Table of density, maximum zone-centre phonon frequency without LO shift and Fermi velocity for a set of crystals that contain molybdenum

Using the unnamed code with HSE06, we computed the density, maximum zone-centre phonon frequency without LO shift and Fermi velocity for a set of 14 crystals that contain molybdenum, listed in the table that follows.

```
crystal  structure  density (g/cm³)  max. phonon at Γ, no LO shift (cm⁻¹)  mean Fermi velocity (×10⁵ m/s)
CoMo          Pmma           10.368                                 263.9                           5.369
VMo3          Immm            9.521                                 303.4                           8.277
MoP        WC type            7.486                                 422.5                           7.853
HfMo2N        Cmmm           11.092                                 578.5                           4.485
NbMo3         Immm            9.923                                 275.9                           8.727
RuMo2       I4/mmm           10.867                                 297.7                           5.524
TaW2Mo     Heusler           16.554                                 230.5                           9.478
GaMo2C         R3m            8.739                                 673.9                           6.141
Pt2Mo       I4/mmm           17.641                                 177.4                           3.216
Mo2C     CdI2 type            9.214                                 630.6                           7.717
VMo3         Fm-3m            9.526                                 293.2                           8.130
TiMo3         Immm            9.034                                 309.2                           6.168
RuMoGe       P-6m2           10.466                                 296.2                           6.704
NiMo          Pmma           10.092                                 253.4                           4.202
```

There is a general tendency for a higher maximum zone-centre phonon frequency without LO shift to come with a lower density, with some exceptions. Compare HfMo2N with VMo3 (Fm-3m): the maximum zone-centre phonon frequency without LO shift is higher for HfMo2N (578.5 cm⁻¹ against 293.2 cm⁻¹), while the density is higher (11.092 g/cm³ against 9.526 g/cm³).

RuMo2 and NbMo3 break the pattern as well: RuMo2 has the higher maximum zone-centre phonon frequency without LO shift (297.7 cm⁻¹ against 275.9 cm⁻¹), yet its density is higher than that of NbMo3 (10.867 g/cm³ against 9.923 g/cm³). At the top of the range, the density of Pt2Mo is highest, at 17.641 g/cm³. At the bottom sits MoP, with 7.486 g/cm³.